Table of maximum zone-centre phonon frequency without LO shift, density and mean nearest-neighbour distance, calculated with MACE-MPA-0 in MACE, covering 9 crystals that contain antimony.

| crystal | max. phonon at Γ, no LO shift (cm⁻¹) | density (g/cm³) | mean nearest-neighbour distance (Å) |
|---|---|---|---|
| CaAlCuSb2 (P3m1) | 290.91 | 4.69 | 2.75 |
| AlGa6Sb7 (Imm2) | 284.15 | 5.16 | 2.68 |
| In6Sb5N (P31m) | 393.06 | 5.78 | 2.58 |
| SrNi2Sb2 (P-4m2) | 180.44 | 6.51 | 2.69 |
| Zr2TlSbO6 (Amm2) | 688.88 | 6.64 | 2.12 |
| AgSn8Sb (C222) | 123.32 | 7.00 | 2.96 |
| Zr6ZnSb2 (P-62m) | 187.23 | 7.26 | 2.86 |
| In2Ag8AuSb (Amm2) | 131.76 | 9.98 | 2.93 |
| Zn3GaAu3Sb (R3m) | 174.59 | 10.70 | 2.68 |

There is a general tendency here for a higher maximum zone-centre phonon frequency without LO shift to go with a smaller mean nearest-neighbour distance. CaAlCuSb2 goes against this: its maximum zone-centre phonon frequency without LO shift is higher than that of Zn3GaAu3Sb (290.91 cm⁻¹ against 174.59 cm⁻¹), yet its mean nearest-neighbour distance of 2.75 Å is larger than the 2.68 Å of Zn3GaAu3Sb. Of all entries, Zr2TlSbO6 shows the highest maximum zone-centre phonon frequency without LO shift (688.88 cm⁻¹) and AgSn8Sb the lowest (123.32 cm⁻¹).